# Surface energy and mean nearest-neighbour distance of films with (100) faces that contain bismuth

The following table contains calculated values of surface energy and mean nearest-neighbour distance for 7 films with (100) faces that contain bismuth. The calculations were carried out in VASP 6.6.1 with PBEsol.

| crystal | crystal structure | film | surface energy (J/m²) | mean nearest-neighbour distance (Å) |
|---|---|---|---|---|
| Ba2Bi(100) | I4/mmm | 7.8 Å | 0.472 | 3.534 |
| K5Sr2Bi3(100) | I4/mmm | 11.5 Å | 0.333 | 3.478 |
| BaSrBi(100) | Imm2 | 5.1 Å | 0.349 | 3.392 |
| InBi(100) | P4/nmm | 4.9 Å | 0.395 | 3.162 |
| Bi2Se3(100) | Pnma | 11.7 Å | 0.145 | 2.769 |
| LiBiTeSe(100) | Pmn2_1 | 4.5 Å | 0.193 | 2.751 |
| AgBiTeO(100) | P4/nmm | 6.1 Å | 0.583 | 2.480 |

Of all crystals in the table, AgBiTeO(100) has the highest surface energy, 0.583 J/m², while Bi2Se3(100) has the lowest surface energy, 0.145 J/m². If the mean nearest-neighbour distance and the surface energy of the crystals are compared, no clear pattern is found.